# Calculated band gaps for crystals that contain chlorine

For 11 crystals that contain chlorine, the band gaps were obtained from TASK calculations carried out in GPAW, and the results are compiled below. All calculations were carried out on structures previously relaxed with PBEsol. The mean atomic mass column is determined by the formula of each crystal, not by the calculations.

```
crystal,structure,band gap (eV),mean atomic mass (u)
Na2PtCl6,Fm-3m,2.23,50.4
Rb2CuSbCl6,P-3m1,2.37,56.9
Cs2TiCl6,Fm-3m,2.97,58.5
Rb2PtCl6,Fm-3m,2.45,64.3
AgCl,CsCl type,2.17,71.7
AgCl,rock salt,2.43,71.7
Cs2PtCl6,Fm-3m,2.58,74.8
In4BrCl3,P4/mmm,1.97,80.7
Cd2AsCl,R3m,0.15,83.8
PbCl2,Pnma,5.41,92.7
PbCl2,fluorite,5.00,92.7
```

Among the crystals listed, PbCl2 (Pnma) exhibits the largest band gap, at 5.41 eV, while Cd2AsCl exhibits the smallest, at 0.15 eV. No clear relation between mean atomic mass and band gap is apparent in this set.